Calculations with PBE in VASP 6.6.1 were carried out for 6 crystals that contain magnesium, and the resulting Young's modulus, effective electron mass, Poisson's ratio and band gap are collected below.

| crystal | Young's modulus (GPa) | electron mass (mₑ) | Poisson's ratio | band gap (eV) |
|---|---|---|---|---|
| MgSc4ZnO8 (F-43m) | 190.5 | 0.5 | 0.282 | 3.510 |
| Mg2TiGeO6 (R3) | 217.9 | 1.4 | 0.279 | 3.167 |
| Mg4ZnO5 (I4/m) | 257.2 | 0.3 | 0.223 | 3.122 |
| MgZnW2O8 (P2) | 141.8 | 1.7 | 0.326 | 3.062 |
| Mg4HgTe5 (Imm2) | 33.6 | 0.2 | 0.336 | 1.329 |
| Mg3CdO4 (Pm-3m) | 210.8 | 0.2 | 0.255 | 1.073 |

Values of the Poisson's ratio range from 0.223 for Mg4ZnO5 to 0.336 for Mg4HgTe5. On the whole, the Young's modulus is lower where the Poisson's ratio is higher, although the tendency is not strict. One departure from this is found for Mg2TiGeO6 compared with Mg3CdO4. The Poisson's ratio is higher for Mg2TiGeO6 (0.279 against 0.255), but the Young's modulus is higher (217.9 GPa against 210.8 GPa).